The table below lists the gap between filled and empty levels and maximum shift of a host atom of 8 oxygen interstitials, which I calculated with rev-vdW-DF2 in Quantum ESPRESSO.

<table>
<tr><th>crystal</th><th>crystal structure</th><th>defect</th><th>gap between filled and empty levels (eV)</th><th>max. shift of a host atom (Å)</th></tr>
<tr><td>Sc2Ge2Te5</td><td>P-3m1</td><td>O interstitial, cell of 37 atoms</td><td>0.00</td><td>1.298</td></tr>
<tr><td>ReNCl4</td><td>I4</td><td>O interstitial, cell of 25 atoms</td><td>0.76</td><td>1.052</td></tr>
<tr><td>ZrHfS4</td><td>P-3m1</td><td>O interstitial, cell of 25 atoms</td><td>0.85</td><td>0.921</td></tr>
<tr><td>AlBN2</td><td>Cm</td><td>O interstitial, cell of 33 atoms</td><td>2.19</td><td>0.718</td></tr>
<tr><td>BP</td><td>P-6m2</td><td>O interstitial, cell of 37 atoms</td><td>0.56</td><td>0.214</td></tr>
<tr><td>BN</td><td>P-6m2</td><td>O interstitial, cell of 37 atoms</td><td>3.17</td><td>0.214</td></tr>
<tr><td>C</td><td>R-3m</td><td>O interstitial, cell of 33 atoms</td><td>0.30</td><td>0.191</td></tr>
<tr><td>NbReW2S8</td><td>Pmm2</td><td>O interstitial, cell of 25 atoms</td><td>0.62</td><td>0.116</td></tr>
</table>

No crystal in the table exceeds the O interstitial in BN in gap between filled and empty levels (3.17 eV), and none falls below the O interstitial in Sc2Ge2Te5 (0.00 eV). Within this table, the gap between filled and empty levels does not follow the maximum shift of a host atom in either direction. I split the table into the 3 crystals that contain nitrogen and the remainder. The mean gap between filled and empty levels is 2.04 eV in the first group and 0.47 eV in the second.